# Calculated change in volume per atom and distance to the site's neighbours for zirconium-doped crystals

I calculated the change in volume per atom and distance to the site's neighbours of 9 zirconium-doped crystals with PBEsol, using VASP, and the table lists the results.

\begin{tabular}{lrrrr}
\hline
crystal & crystal structure & defect & change in volume (\%) & mean distance to neighbours (Å) \\
\hline
Li2TiSiO5 & P4/nmm & Zr-doped, cell of 36 atoms & 1.9 & 1.90 \\
K2V2MnO7 & P-42\_1m & Zr-doped, cell of 24 atoms & 3.7 & 1.96 \\
Ta2O5 & Cmmm & Zr-doped, cell of 28 atoms & 1.5 & 2.08 \\
LuSc3N4 & R-3m & Zr-doped, cell of 32 atoms & 0.2 & 2.24 \\
Sc2InN3 & I4/mmm & Zr-doped, cell of 30 atoms & 0.4 & 2.24 \\
TaNbC2 & R-3m & Zr-doped, cell of 32 atoms & 0.8 & 2.27 \\
TaNbCo6 & Fm-3m & Zr-doped, cell of 32 atoms & 0.7 & 2.58 \\
YTaW4 & F-43m & Zr-doped, cell of 24 atoms & 0.8 & 3.20 \\
Y & hcp & Zr-doped, cell of 36 atoms & -1.0 & 3.46 \\
\hline
\end{tabular}

The largest distance to the site's neighbours in the table belongs to Zr-doped Y (3.46 Å), the smallest to Zr-doped Li2TiSiO5 (1.90 Å). I see a general tendency for the distance to the site's neighbours to be smaller in crystals whose change in volume per atom is larger.

Zr-doped YTaW4 has a larger change in volume per atom than Zr-doped LuSc3N4 (0.8 % against 0.2 %), yet its distance to the site's neighbours is larger: 3.20 Å against 2.24 Å. Averaged over the 3 crystals that contain oxygen, the distance to the site's neighbours comes to 1.98 Å, against 2.67 Å for the rest.